**Computed mean nearest-neighbour distance and Poisson's ratio of crystals that contain sulfur**

I ran MACE-MPA-0+D3(BJ) calculations in MACE for 6 crystals that contain sulfur, and the table gives their mean nearest-neighbour distance and Poisson's ratio. Unlike the other columns, the mean atomic mass follows from the formula alone and needs no calculation.

```
crystal,structure,mean nearest-neighbour distance (Å),Poisson's ratio,mean atomic mass (u)
WMoSe2S2,P-6m2,2.4750,0.23,84
Sn3Se4S2,P3m1,2.6593,0.25,82
Mo3Te2Se3S,Cm,2.5290,0.30,90
AlGa2InS6,Cm,2.3223,0.31,47
AlGaIn2S6,Cm,2.3856,0.31,52
Lu2SO2,Ima2,2.2850,0.31,83
```

I split the table into the 3 crystals that contain selenium and the others. The mean Poisson's ratio is 0.26 in the first group and 0.31 in the second. Where the Poisson's ratio is higher, the mean nearest-neighbour distance is mostly smaller. Against this trend, Sn3Se4S2 has a mean nearest-neighbour distance of 2.6593 Å, which is larger than the 2.4750 Å of WMoSe2S2, although its Poisson's ratio of 0.25 is higher than the 0.23 of WMoSe2S2.